Let us work through a set of 9 crystals of two elements. Their Fermi velocity, transverse speed of sound and Grüneisen parameter were calculated with Quantum ESPRESSO at the PBEsol level and are listed below.

```
crystal     structure  mean Fermi velocity (×10⁵ m/s)  transverse speed of sound (km/s)  Grüneisen parameter at 300 K
MgB2           P6/mmm                           8.451                               6.8                           1.3
InAg3      Cu3Au type                          12.224                               1.6                           2.7
WP            WC type                           6.892                               3.5                           1.5
TaC       zinc blende                           6.962                               2.6                           0.5
InP         rock salt                           7.455                               2.6                           2.1
ZrSi             Cmcm                           5.004                               4.1                           1.5
TaAl             Cmmm                           5.810                               2.6                           1.6
VB2            P6/mmm                           5.032                               7.0                           1.5
Be2B     antifluorite                           9.641                               7.5                           1.1
```

Plotting Fermi velocity against transverse speed of sound for this table would show a scatter without a clear trend. The Fermi velocity ranges from 5.004 ×10⁵ m/s for ZrSi up to 12.224 ×10⁵ m/s for InAg3.